Calculated volume per atom and density for crystals of space group C2/m that contain silver

The volume per atom and density shown here for 15 crystals of space group C2/m that contain silver come from PBEsol calculations run in VASP 6.6.1.

| crystal | volume per atom (Å³) | density (g/cm³) |
|---|---|---|
| Hf4CuAg | 18.964 | 12.9 |
| Ag2Pd | 15.824 | 11.3 |
| Hf4Al6AgAu | 17.058 | 9.6 |
| ZnAg | 15.163 | 9.5 |
| In2Ag | 21.753 | 8.6 |
| AlGaAg2O4 | 10.851 | 7.2 |
| In3Ag5O4 | 18.461 | 7.1 |
| BaHfAg2O4 | 17.584 | 7.0 |
| Cu7AgO4 | 13.139 | 6.5 |
| LaAlAg2O4 | 14.721 | 6.3 |
| ZrAg2PbS4 | 22.068 | 6.0 |
| BaZrAg2O4 | 17.835 | 5.9 |
| NaAl3Ag2O6 | 10.177 | 5.7 |
| Ca2AgO3 | 13.279 | 4.9 |
| K4AlAgSn2 | 34.351 | 3.2 |

No clear relation between volume per atom and density can be seen in this table. Dividing the mean atomic mass in u by the volume per atom in Å³ and multiplying by 1.6605 yields the density in g/cm³. The highest density in the table belongs to Hf4CuAg (12.9 g/cm³), the lowest to K4AlAgSn2 (3.2 g/cm³).

These results do not establish that all of the crystals can be made, and some exist only on paper.